Crystals that contain aluminium: refractive index and elastic constant C12

For 14 crystals that contain aluminium, refractive index and elastic constant C12 were calculated with PBEsol using the unnamed plane-wave code. The results are listed below.

| crystal | structure | long-wavelength refractive index | C12 (GPa) |
|---|---|---|---|
| GaAlN2 | R3m | 2.3 | 93.56 |
| AlInS3 | R3c | 2.9 | 72.56 |
| LiAlTe2 | I-42d | 2.5 | 20.15 |
| Sc2AlInN4 | R-3m | 2.9 | 133.51 |
| Ba2TaAlO6 | Fm-3m | 2.2 | 126.08 |
| Al4GaP5 | R3m | 3.0 | 55.49 |
| Al2GaB3N6 | P3m1 | 2.3 | 165.79 |
| AlGa2In2P5 | I-4m2 | 3.2 | 32.30 |
| AlGaAg2S4 | I-4 | 2.6 | 65.71 |
| Al6AsN5 | P31m | 2.4 | 114.58 |
| Al7As6P | R3m | 3.1 | 47.52 |
| Al5As2P3 | I-4m2 | 3.0 | 34.44 |
| Al2GaN3 | P3m1 | 2.2 | 133.80 |
| Al4InN5 | R-3m | 2.5 | 127.87 |

With almost equal elastic constant C12 (133.51 GPa, 133.80 GPa), Sc2AlInN4 and Al2GaN3 still differ in refractive index, at 2.9 and 2.2. In most pairs of crystals, the one with the higher elastic constant C12 has the lower refractive index.

An exception: Sc2AlInN4 has an elastic constant C12 of 133.51 GPa against 93.56 GPa for GaAlN2, so the higher value, but a refractive index of 2.9 against 2.3, which is higher. The same deviation appears for Al4GaP5 and LiAlTe2. With 55.49 GPa against 20.15 GPa, the elastic constant C12 of Al4GaP5 is higher. Its refractive index, 3.0, is nevertheless higher than that of LiAlTe2, 2.5.